Films that contain iron, with calculated net spin moment per atom and density of states near the Fermi level

The table listed the net spin moment per atom and density of states near the Fermi level of 15 films that contain iron, calculated with PBE in SIESTA 5.4.2. Structural relaxation had been carried out earlier with a different method, PBEsol.

\begin{tabular}{lrrrr}
\hline
crystal & crystal structure & film & net moment per atom (μB) & DOS within 0.2 eV of the Fermi level (states/eV per atom) \\
\hline
MnFeCo2(010) & – & 8 Å, Mn at the surface & 2.3 & 0.9 \\
FeCo(110) & CsCl type & 6.0 Å & 2.2 & 0.8 \\
FeCo4(100) & C2/m & 3.6 Å & 1.9 & 1.1 \\
FeCoNi(010) & Imm2 & 7.0 Å & 1.7 & 1.1 \\
Fe5Ni(010) & Cmmm & 3.9 Å & 2.4 & 1.1 \\
FeNi3(111) & Cu3Au type & 6.0 Å & 1.3 & 0.9 \\
Fe3Pt(111) & Cu3Au type & 8.5 Å & 2.2 & 1.1 \\
FePt(101) & P4/mmm & 8.7 Å & 1.7 & 0.9 \\
FeSb(10-10) & NiAs type & 3.4 Å & 1.2 & 1.1 \\
FeNi(11-20) & WC type & 6.2 Å & 1.8 & 1.0 \\
FeCoB2(100) & Pmn2\_1 & 9.0 Å & 0.3 & 0.6 \\
FeCo2(0001) & P-3m1 & 18.2 Å & 1.9 & 1.1 \\
AlFe(110) & CsCl type & 6.0 Å & 0.8 & 1.2 \\
Fe2C(001) & Pnnm & 7.0 Å & 1.2 & 0.8 \\
FeCo2Ge(110) & Heusler & 6.0 Å & 1.3 & 0.7 \\
\hline
\end{tabular}

The net spin moment per atom of a crystal here gave no useful indication of its density of states near the Fermi level. The net spin moment per atom ranged from 0.3 μB for FeCoB2(100) to 2.4 μB for Fe5Ni(010).